All values in the table are calculated. They cover the surface energy, ionisation energy, electron affinity and band gap of 8 films with (11-20) faces that contain arsenic and come from r2SCAN runs in GPAW.

```
crystal           crystal structure    film  surface energy (J/m²)  ionisation energy (eV)  electron affinity (eV)  band gap (eV)
Al2AsP(11-20)                   R3m   5.9 Å                    1.0                     5.7                    5.02          0.634
AlGa4As5(11-20)                 R3m   6.0 Å                    0.8                     5.4                    4.79          0.568
Al2SbAs(11-20)                 P3m1   6.3 Å                    0.7                     5.4                    4.46          0.898
AlInAs2(11-20)                 P3m1  10.4 Å                    0.6                     5.4                    3.86          1.538
Al3AsPN(11-20)                 P3m1   3.7 Å                    0.3                     5.8                    3.66          2.087
AlGaInAs3(11-20)               P3m1   4.1 Å                    0.5                     5.6                    3.56          2.060
Tl3AsSe3(11-20)                 R3m  14.7 Å                    0.2                     4.8                    3.51          1.299
CaBe2As2(11-20)               P-3m1   5.8 Å                    0.8                     4.4                    3.23          1.119
```

Of these crystals, Al3AsPN(11-20) has the largest band gap, at 2.087 eV, whilst AlGa4As5(11-20) has the smallest band gap, at 0.568 eV. On the whole, the surface energy is lower where the band gap is larger. One exception is AlGaInAs3(11-20), whose band gap of 2.060 eV is larger than the 1.299 eV of Tl3AsSe3(11-20), whilst its surface energy, 0.5 J/m², is higher than 0.2 J/m².